Results for films with (11-20) faces: ionisation energy and minimum direct gap

The table lists the ionisation energy and minimum direct gap of 15 films with (11-20) faces. All values were calculated with HSE06@PBE in GPAW. The calculations used structures relaxed earlier with PBE.

| crystal | crystal structure | film | ionisation energy (eV) | minimum direct gap (eV) |
|---|---|---|---|---|
| Cs2O(11-20) | R-3m | 10.6 Å | 3.2 | 1.84 |
| SnPbSeS(11-20) | R3m | 12.8 Å | 4.8 | 1.34 |
| NaYO2(11-20) | R-3m | 5.1 Å | 5.1 | 3.33 |
| B3SbP2(11-20) | P3m1 | 8.5 Å | 5.2 | 1.09 |
| LiGaAsI(11-20) | R3m | 12.4 Å | 5.5 | 1.73 |
| Al3SbAs2(11-20) | P3m1 | 4.2 Å | 5.8 | 2.55 |
| Ga2AsP(11-20) | P3m1 | 4.0 Å | 6.1 | 2.61 |
| ZnCdSe2(11-20) | P3m1 | 8.4 Å | 6.5 | 2.51 |
| Cd2SeS(11-20) | R3m | 4.3 Å | 6.5 | 2.81 |
| Cd4SeS3(11-20) | P3m1 | 10.6 Å | 6.5 | 2.34 |
| CdZnS2(11-20) | P3m1 | 6.0 Å | 6.9 | 3.20 |
| MgZn4S5(11-20) | – | 8 Å, S at the surface | 7.0 | 3.74 |
| LiGaS2(11-20) | R3m | 7.2 Å | 7.1 | 4.16 |
| K2NaCl3(11-20) | P-3m1 | 4.3 Å | 7.2 | 5.79 |
| LuF3(11-20) | P-3m1 | 7.7 Å | 10.9 | 9.38 |

In most pairs of crystals, the one with the higher ionisation energy also has the larger minimum direct gap. Cd4SeS3(11-20) and NaYO2(11-20) go against this tendency. Cd4SeS3(11-20) has the higher ionisation energy, 6.5 eV against 5.1 eV. Yet its minimum direct gap is smaller, 2.34 eV against 3.33 eV. A further counterexample is B3SbP2(11-20) compared with Cs2O(11-20). The ionisation energy of B3SbP2(11-20) is 5.2 eV. The ionisation energy of Cs2O(11-20) is 3.2 eV. Even so, the minimum direct gap of B3SbP2(11-20) is smaller: 1.09 eV for B3SbP2(11-20) against 1.84 eV for Cs2O(11-20). The ionisation energy ranges from 3.2 eV for Cs2O(11-20) to 10.9 eV for LuF3(11-20).